### Table: minimum direct gaps for crystals of space group R3m

Here are the calculated minimum direct gaps for 7 crystals of space group R3m, obtained with optB86b-vdW in VASP. The crystal structures had been relaxed with PBEsol before these calculations. The mean atomic mass column comes from the formula, not from the calculations.

\begin{tabular}{lrr}
\hline
crystal & minimum direct gap (eV) & mean atomic mass (u) \\
\hline
Al8C4S3O & 0.402 & 23.50 \\
SrCaTi2O6 & 2.206 & 31.94 \\
CaTi2PbO6 & 2.485 & 43.90 \\
GaIn6P7 & 0.461 & 69.68 \\
ZnCdSeS & 0.597 & 72.21 \\
Ge2TeS & 0.385 & 76.23 \\
GeTe & 0.516 & 100.11 \\
\hline
\end{tabular}

The minimum direct gap ranges from 0.385 eV for Ge2TeS to 2.485 eV for CaTi2PbO6. Across these crystals, the minimum direct gap says little about the mean atomic mass. The mean minimum direct gap is 1.698 eV for the 3 crystals that contain oxygen and 0.490 eV for the remainder.